All of the numbers in the following table come from calculations with HSEsol, run in VASP. They give the ionisation energy, band gap and electron affinity of 10 films that contain gallium. For these calculations we started from crystal structures that had been relaxed with PBEsol.

| crystal | crystal structure | film | ionisation energy (eV) | band gap (eV) | electron affinity (eV) |
|---|---|---|---|---|---|
| GaCuO2(11-20) | P6_3/mmc | 7.4 Å | 5.72 | 2.1 | 3.60 |
| AlGaPN(11-20) | P3m1 | 3.5 Å | 6.29 | 3.3 | 2.97 |
| GaCuSe2(110) | I-42d | 4.0 Å | 6.28 | 2.8 | 3.47 |
| AlGa3InAs5(010) | Imm2 | 8.1 Å | 5.40 | 1.5 | 3.86 |
| GaInSb2(11-20) | P3m1 | 8.9 Å | 5.19 | 1.4 | 3.74 |
| ScAl2Ga3N6(10-10) | P31m | 14.5 Å | 6.80 | 3.6 | 3.22 |
| GaInBP3(11-20) | P3m1 | 3.7 Å | 5.95 | 2.3 | 3.61 |
| Ga4InSbAs4(11-20) | R3m | 4.1 Å | 5.57 | 2.1 | 3.52 |
| GaIn2As3(11-20) | P3m1 | 4.2 Å | 5.60 | 2.2 | 3.44 |
| Ga2BiSb(110) | – | 9 Å, Sb at the surface | 4.77 | 0.7 | 4.08 |

There is a clear trend between the ionisation energy and the band gap. On the whole, the crystals with a higher ionisation energy also show a larger band gap. Not every pair follows the trend, however. GaCuO2(11-20) has a higher ionisation energy than GaIn2As3(11-20), with 5.72 eV compared with 5.60 eV, but its band gap of 2.1 eV is smaller than the 2.2 eV of GaIn2As3(11-20). Among the crystals listed, 3 contain antimony. Their band gap averages 1.4 eV, compared with 2.5 eV for the others.